## Calculated minimum direct gaps of crystals that contain selenium

For 13 crystals that contain selenium, the minimum direct gaps were calculated with r2SCAN. The program used was GPAW. The table below shows the results. Unlike the other columns, the mean atomic mass is fixed by the formula and needs no calculation.

| crystal | structure | mean atomic mass (u) | minimum direct gap (eV) |
|---|---|---|---|
| ZnHgTeSe | Pmm2 | 118.1 | 0.3 |
| SiPb2Se4 | P2_1/c | 108.3 | 2.1 |
| Zn2CdHgTe2Se2 | Cmm2 | 107.1 | 0.6 |
| SnSe2 | I-42d | 92.2 | 1.7 |
| Mg2Cd2Te3Se | Cm | 91.9 | 1.8 |
| In4TeSeS2 | Fmm2 | 91.2 | 0.2 |
| Rb2Pd3Se4 | Fddd | 89.6 | 1.2 |
| Cd2SeS | Pmmn | 84.0 | 0.4 |
| ZnCdSe2 | I-42d | 83.9 | 1.4 |
| Sc2PbB2Se7 | R32 | 72.6 | 2.2 |
| Zn3CdTeSeS2 | Cm | 72.4 | 0.9 |
| MgCu2SiSe4 | Pmn2_1 | 61.9 | 1.3 |
| K5CuSe3 | P-62m | 55.1 | 0.9 |

The minimum direct gap is largest for Sc2PbB2Se7, at 2.2 eV, and smallest for In4TeSeS2, at 0.2 eV. Knowing the mean atomic mass of a crystal in this table does not tell us much about its minimum direct gap. Split the table in two groups. The 3 crystals that contain sulfur have a mean minimum direct gap of 0.5 eV, and all others have a mean of 1.4 eV. The mean atomic mass of SnSe2 is 92.2 u and that of In4TeSeS2 is 91.2 u, almost the same. Their minimum direct gaps, 1.7 eV and 0.2 eV, differ clearly.

This type of calculation does not establish that all of these crystals can be made, and some of them have never existed outside calculations.